Surface energy and net spin moment per atom of films with (11-20) faces

We report the surface energy and net spin moment per atom of 14 films with (11-20) faces. The values were obtained from PBE calculations in VASP 6.6.1.

| crystal | crystal structure | film | surface energy (J/m²) | net moment per atom (μB) |
|---|---|---|---|---|
| Fe5Ni(11-20) | R-3m | 3.9 Å | 1.24 | 2.5 |
| CrTe(11-20) | NiAs type | 4.1 Å | 0.28 | 2.0 |
| MnCrTe2(11-20) | P-3m1 | 8.4 Å | 0.49 | 2.0 |
| FeCoNi(11-20) | P3m1 | 5.0 Å | 2.25 | 1.8 |
| FeNiPt(11-20) | P3m1 | 4.0 Å | 1.97 | 1.4 |
| Co2Pd(11-20) | CdI2 type | 3.9 Å | 1.89 | 1.4 |
| LiMnS2(11-20) | R-3m | 5.3 Å | 0.59 | 1.0 |
| TiMnSbAs(11-20) | P3m1 | 7.5 Å | 1.01 | 1.0 |
| FeSb(11-20) | NiAs type | 4.0 Å | 0.90 | 0.9 |
| NaCrSeS(11-20) | R3m | 7.4 Å | 0.66 | 0.8 |
| BaMnO3(11-20) | P6_3/mmc | 8.6 Å | 0.77 | 0.6 |
| Rb2LiFeF6(11-20) | P-3m1 | 9.1 Å | 0.23 | 0.5 |
| TiIn(11-20) | WC type | 9.3 Å | 0.99 | 0.0 |
| TiWCN(11-20) | P3m1 | 7.3 Å | 2.97 | 0.0 |

In this table, the net spin moment per atom and the surface energy show no clear relation.